## Films that contain oxygen: calculated mean nearest-neighbour distance and ionisation energy

Using LDA in the unnamed code, we calculated the mean nearest-neighbour distance and ionisation energy of 6 films that contain oxygen, which the table below summarizes.

| crystal | crystal structure | film | mean nearest-neighbour distance (Å) | ionisation energy (eV) |
|---|---|---|---|---|
| La2YScO6(010) | Cm | 7.5 Å | 2.10 | 4.6 |
| LaYO3(001) | C2/m | 17.2 Å | 2.25 | 5.3 |
| MgCd3O4(10-10) | – | 12 Å, Mg at the surface | 2.04 | 5.5 |
| InGaZnO4(11-20) | R3m | 6.6 Å | 1.91 | 6.6 |
| CaMoO4(001) | I4_1/a | 5.5 Å | 1.85 | 7.6 |
| LuTaO4(010) | Pc | 15.1 Å | 1.96 | 7.6 |

The mean nearest-neighbour distance mostly decreases as the ionisation energy increases. Compared with La2YScO6(010), LaYO3(001) has a higher ionisation energy (5.3 eV against 4.6 eV) but a larger mean nearest-neighbour distance (2.25 Å against 2.10 Å), contrary to the trend.